# Computed surface energy, ionisation energy and electron affinity for films that contain lead

For this numerical experiment the surface energy, ionisation energy and electron affinity of 11 films that contain lead were calculated with PBE, using VASP, and the results are collected in the following table.

| crystal | crystal structure | film | surface energy (J/m²) | ionisation energy (eV) | electron affinity (eV) |
|---|---|---|---|---|---|
| LiPbIO(010) | C2/m | 6.1 Å | 0.2 | 5.65 | 2.8 |
| PbSbBrO2(100) | I4mm | 7.9 Å | 0.3 | 5.50 | 3.5 |
| YTaPb2O6(010) | Amm2 | 6.2 Å | 0.5 | 5.49 | 2.2 |
| MgBe2Pb2S5(100) | C2/m | 12.9 Å | 0.1 | 5.38 | 4.5 |
| SnPbTeSe(11-20) | R3m | 4.5 Å | 0.2 | 4.67 | 3.5 |
| SiPb(11-20) | wurtzite | 8.8 Å | 0.5 | 4.60 | 4.3 |
| SnPbO2(110) | Imma | 7.9 Å | 0.4 | 4.58 | 3.2 |
| Pb5Se2S3(100) | Imm2 | 6.4 Å | 0.4 | 4.58 | 3.9 |
| SnPb4Te4Se(100) | Imm2 | 4.6 Å | 0.1 | 4.53 | 3.6 |
| SnPb2Te2Se(10-10) | P-3m1 | 15.7 Å | 0.3 | 4.38 | 3.9 |
| CaPbO2(100) | Pmma | 9.8 Å | 0.3 | 3.39 | 2.1 |

The calculated electron affinity reaches its largest value for MgBe2Pb2S5(100), namely 4.5 eV, and its smallest for CaPbO2(100), namely 2.1 eV. Across this table, the surface energy and the electron affinity show no clear relation to each other. If only the 5 crystals that contain oxygen are considered, the average electron affinity is 2.8 eV, whereas the other crystals give an average of 4.0 eV.